For 16 crystals that contain phosphorus, the estimated Vickers hardness and bulk modulus were calculated with UPET at the PET-OMat-S level and are given in the table.

| crystal | structure | estimated Vickers hardness (GPa) | bulk modulus (GPa) |
|---|---|---|---|
| B5SbAs3P | R3m | 17 | 124.16 |
| Al4P3N | P-43m | 8 | 98.88 |
| Al3Ga3AsP5 | P1 | 7 | 75.70 |
| Al3BSbP3 | P3m1 | 5 | 75.69 |
| Al2InP3 | Cmc2_1 | 6 | 74.00 |
| Al2GaSbP2 | Cm | 6 | 66.08 |
| In7As2P3N2 | Imm2 | 5 | 65.24 |
| Al6Sb3As2P | Pmm2 | 5 | 57.90 |
| Al2Ga4Sb3P3 | Pm | 5 | 56.81 |
| In6AsP5 | P3m1 | 5 | 55.39 |
| In5As3P2 | Imm2 | 4 | 51.84 |
| Ga6Sb3As2P | Pm | 5 | 51.61 |
| In4SbP3 | Cm | 4 | 49.90 |
| Al3In2Sb4P | R3m | 3 | 46.07 |
| Ga8Sb7P | P3m1 | 4 | 45.86 |
| In3Sb2P | I-4m2 | 3 | 42.50 |

Crystals with a higher estimated Vickers hardness mostly also have a higher bulk modulus. One exception is Al2GaSbP2. Its estimated Vickers hardness is higher than that of Al3BSbP3 (6 GPa against 5 GPa), but its bulk modulus, 66.08 GPa, is lower than that of Al3BSbP3, 75.69 GPa. B5SbAs3P has the highest bulk modulus (124.16 GPa) and In3Sb2P the lowest (42.50 GPa).